Calculated lattice parameter a and maximum zone-centre phonon frequency without LO shift for crystals of space group P-6m2 that contain nitrogen

What follows is a table of 9 crystals of space group P-6m2 that contain nitrogen. The lattice parameter a and maximum zone-centre phonon frequency without LO shift in it were calculated at the PBE+D3(BJ) level with GPAW.

```
crystal     a (Å)  max. phonon at Γ, no LO shift (cm⁻¹)
Al2PN        3.66                                 716.4
AlBAsN       3.26                                 961.4
Al2B2AsPN2   3.21                                1010.7
AlBPN        3.17                                1023.1
B4SbN3       2.98                                1500.7
B2PN         2.91                                1349.6
AlBN2        2.88                                1238.5
B4AsN3       2.81                                1567.4
B4PN3        2.72                                1669.3
```

Looking down the columns, crystals with a larger lattice parameter a usually show a lower maximum zone-centre phonon frequency without LO shift. B4SbN3 and AlBN2 go against the trend. The lattice parameter a is larger for B4SbN3 (2.98 Å versus 2.88 Å), but the maximum zone-centre phonon frequency without LO shift of B4SbN3 (1500.7 cm⁻¹) is higher than that of AlBN2 (1238.5 cm⁻¹). The 5 crystals that contain aluminium have a mean lattice parameter a of 3.24 Å, and the rest have a mean of 2.85 Å.